### Table of minimum direct gaps for crystals of space group C2/m that contain oxygen

The minimum direct gaps shown for these 10 crystals of space group C2/m that contain oxygen come from revPBE+D3(BJ) calculations run in CP2K. All structures come from an earlier relaxation with PBEsol. Unlike the other columns, the mean atomic mass follows directly from the formula.

```
crystal     mean atomic mass (u)  minimum direct gap (eV)
La4InCuO8                     62                      0.3
La4GaCuO8                     58                      0.5
La4AlCuO8                     55                      0.4
Cu2Ag2TeO6                    51                      0.8
AlIn2Cu3O6                    45                      1.2
Ga2O3                         37                      2.4
Na2Cu2TeO6                    36                      2.1
Al3Cu2AgO6                    34                      2.1
Al2O3                         20                      5.0
MgSiO3                        20                      4.5
```

At 5.0 eV, the minimum direct gap of Al2O3 is the largest in the table. That of La4InCuO8, at 0.3 eV, is the smallest. Where the mean atomic mass is higher, the minimum direct gap is usually smaller.

Compared with Al3Cu2AgO6, Ga2O3 has the higher mean atomic mass (37 u against 34 u) and still the larger minimum direct gap (2.4 eV against 2.1 eV). A mean minimum direct gap of 1.1 eV holds for the 7 crystals that contain copper, and one of 4.0 eV for the others.